# Data brief: density and formation energy of crystals that contain tin

The table lists the density and formation energy of 8 crystals that contain tin, calculated with rev-vdW-DF2 in VASP 6.6.1.

| crystal | structure | density (g/cm³) | formation energy (eV/atom) |
|---|---|---|---|
| WSnTe4 | P-6m2 | 8.0 | 0.0313 |
| HfPt2SnTe8 | P2/m | 8.3 | -0.3520 |
| Sn6Te5Se | Amm2 | 6.4 | -0.3044 |
| ZnSnN2 | R3m | 6.4 | 0.0297 |
| SnSeS | Pm | 5.1 | -0.4151 |
| Sn4Te7S | P3m1 | 6.3 | -0.0695 |
| Ti2Sn2Se7S | P3m1 | 5.3 | -0.7383 |
| PtSn4Se8S2 | P3m1 | 6.2 | -0.3597 |

The highest formation energy in the table belonged to WSnTe4 (0.0313 eV/atom), the lowest to Ti2Sn2Se7S (-0.7383 eV/atom). Crystals with a higher density mostly had a higher formation energy as well. HfPt2SnTe8 and ZnSnN2 went against this tendency. HfPt2SnTe8 had the higher density (8.3 g/cm³ against 6.4 g/cm³), yet its formation energy (-0.3520 eV/atom) was lower than that of ZnSnN2 (0.0297 eV/atom). Averaged over the 4 crystals that contain selenium, the formation energy was -0.4544 eV/atom, against -0.0901 eV/atom for the rest.